# Calculated surface energy and work function for films with (001) faces

The surface energy and work function of 11 films with (001) faces were computed at the PBEsol level with VASP. The table below collects the results.

```
crystal           crystal structure    film  surface energy (J/m²)  work function (eV)
Li9Al4(001)                     P-1  15.4 Å                    0.8               2.909
TiW(001)                     P2_1/m   5.1 Å                    2.6               3.504
Hf2TiN3(001)                   Immm   4.7 Å                    3.2               3.655
HfGa2(001)                 I4_1/amd  12.6 Å                    1.5               3.999
MgAlPt2(001)                   P2_1  10.0 Å                    1.3               4.018
HfTa2Si4Ge2(001)               C222  20.1 Å                    2.7               4.326
GaBi(001)                    P4/nmm  18.8 Å                    0.3               4.380
CrF2(001)                    P2_1/c  11.8 Å                    0.9               4.432
NiSbS(001)                    P2_13   5.9 Å                    0.7               4.606
Co2C(001)                      Pnnm   7.1 Å                    3.0               5.073
NiP2(001)                      C2/c   9.7 Å                    1.8               5.128
```

Comparing work function with surface energy for these crystals gave no clear tendency in either direction. Hf2TiN3(001) had the highest surface energy in the table (3.2 J/m²), and GaBi(001) had the lowest surface energy (0.3 J/m²). The mean surface energy was 2.5 J/m² for the 3 crystals that contain hafnium, and 1.4 J/m² for the rest. A similar work function did not mean a similar surface energy: Co2C(001) and NiP2(001) had 5.073 eV and 5.128 eV, yet 3.0 J/m² and 1.8 J/m².